## Comparison of films that contain antimony by minimum direct gap, electron affinity and ionisation energy

Runs with HSE06 in the unnamed code give the minimum direct gap, electron affinity and ionisation energy of 8 films that contain antimony shown below.

```
crystal            crystal structure    film  minimum direct gap (eV)  electron affinity (eV)  ionisation energy (eV)
Mg2SbN3(100)                  Cmc2_1  15.4 Å                      2.7                    2.83                    5.58
GaCdSbSe(11-20)                  R3m   6.5 Å                      1.7                    4.00                    5.52
Al2Ga3SbP4(11-20)                R3m   5.9 Å                      0.7                    4.77                    5.51
AgSbS(100)                      Pnma  18.5 Å                      1.2                    4.22                    5.13
GaAlSb2(110)                   I-42d  17.4 Å                      1.5                    3.87                    5.03
AuSbTe(110)                     C2/c  12.6 Å                      0.8                    4.28                    4.99
RbGaSbH(11-20)                  P3m1   6.5 Å                      1.7                    2.43                    4.09
Sr2MgSb2(100)                 Cmc2_1   7.1 Å                      0.8                    3.27                    4.03
```

At the top in electron affinity stands Al2Ga3SbP4(11-20) with 4.77 eV, at the bottom RbGaSbH(11-20) with 2.43 eV. A larger minimum direct gap mostly comes with a smaller electron affinity. Not every pair follows the rule. The minimum direct gap of GaCdSbSe(11-20) is larger than that of Sr2MgSb2(100), 1.7 eV against 0.8 eV, yet its electron affinity, 4.00 eV, is larger than that of Sr2MgSb2(100), 3.27 eV.